# Calculated values: distance to the site's neighbours and change in volume per atom of point defects in crystals that contain aluminium

For 15 point defects in crystals that contain aluminium, the distance to the site's neighbours and change in volume per atom given below were calculated with PET-OMat-S using UPET.

| crystal | crystal structure | defect | mean distance to neighbours (Å) | change in volume (%) |
|---|---|---|---|---|
| Ti3NbAl2C2 | P3m1 | 25% Ge | 2.76 | 5.50 |
| RbKAl2F8 | Cmmm | Ge-doped, cell of 24 atoms | 1.99 | 4.49 |
| Al2Ni3Ag3 | Pmm2 | 25% Cd | 2.75 | 2.90 |
| Al2In3P5 | R3m | Sn-doped, cell of 30 atoms | 2.61 | 1.86 |
| ZnAl4Ni | I422 | Cu-doped, cell of 24 atoms | 2.62 | 0.84 |
| Ga3AlN4 | P3m1 | Ge-doped, cell of 32 atoms | 1.93 | 0.63 |
| Al6Sb4AsP | C222 | Sn-doped, cell of 24 atoms | 2.65 | 0.37 |
| LaAlO3 | R-3c | Co-doped, cell of 40 atoms | 1.94 | 0.18 |
| Al3In | R-3m | 25% Sn, −1.5% biaxial strain in the (111) plane | 3.01 | -0.03 |
| Al4SbAs2P | R3m | Te-doped, cell of 32 atoms | 2.70 | -0.07 |
| AlB5N6 | R3 | O-doped, cell of 48 atoms | 1.67 | -0.16 |
| HfAl2W3C2 | P3m1 | Fe-doped, cell of 32 atoms | 2.93 | -0.43 |
| Li2AlGaO4 | C2/m | Si-doped, cell of 32 atoms | 1.83 | -0.97 |
| AlGaSbAs | Pmm2 | 12.5% Se | 2.61 | -0.98 |
| YAlPd | P-62m | Co-doped, cell of 27 atoms | 2.83 | -1.22 |

The table shows no clear relation between the distance to the site's neighbours and the change in volume per atom. Although their distance to the site's neighbours is almost equal (2.75 Å for Al2Ni3Ag3 with 25% Cd, 2.70 Å for Te-doped Al4SbAs2P), the two crystals differ markedly in change in volume per atom, with 2.90 % and -0.07 %.